### Formation energy and maximum atomic spin moment of crystals of space group P4/mmm that contain platinum

Each row gives one of 8 crystals of space group P4/mmm that contain platinum. The columns hold the formation energy and maximum atomic spin moment, as calculated with PBE in VASP.

```
crystal     formation energy (eV/atom)  max. spin moment of an atom (μB)
Mn2ZnPt                         -0.164                             3.552
Mn5Pt2Re                        -0.158                             3.139
MnCoNiPt                        -0.118                             3.122
Fe5Co2Pt3                       -0.130                             3.009
FeNi9Pt2                        -0.074                             2.906
Fe3Co2Pt                        -0.089                             2.862
Fe4CoNi2Pt                       0.004                             2.792
CoNi9Pt2                        -0.042                             1.851
```

- The maximum atomic spin moment ranges from 1.851 μB for CoNi9Pt2 to 3.552 μB for Mn2ZnPt.
- The maximum atomic spin moment tends to fall as the formation energy rises. Some crystals do not follow this.
- MnCoNiPt has a higher formation energy than Fe5Co2Pt3, at -0.118 eV/atom against -0.130 eV/atom. Yet its maximum atomic spin moment is larger, at 3.122 μB against 3.009 μB.
- Averaged over the 3 crystals that contain manganese, the maximum atomic spin moment is 3.271 μB. Averaged over all others, it is 2.684 μB.